For 8 films with (110) faces that contain sulfur we calculated the ionisation energy and band gap with LDA in CP2K. The values are set out in the following table.

```
crystal	crystal structure	film	ionisation energy (eV)	band gap (eV)
Cd2SeS(110)	P4/mmm	5.5 Å	5.412	0.5
Ti3Sn3Se2S10(110)	–	8 Å, Se at the surface	6.182	0.5
TiSnS4(110)	–	8 Å, S at the surface	6.198	0.6
PbS(110)	rock salt	12.5 Å	4.655	0.8
PbSnS2(110)	P4/mmm	11.8 Å	4.478	0.9
Ga2Cu2Te3S(110)	–	8 Å, S at the surface	5.140	1.0
Pb5SeS4(110)	I4/mmm	5.9 Å	4.552	1.2
LaSO(110)	Cmce	10.9 Å	3.526	1.6
```

The 3 crystals that contain tin have a mean band gap of 0.7 eV, against 1.0 eV for the remainder. There is a general tendency for the ionisation energy to be lower where the band gap is larger. This does not hold for every pair. TiSnS4(110) has the larger band gap (0.6 eV against 0.5 eV for Cd2SeS(110)), yet its ionisation energy is higher: 6.198 eV against 5.412 eV.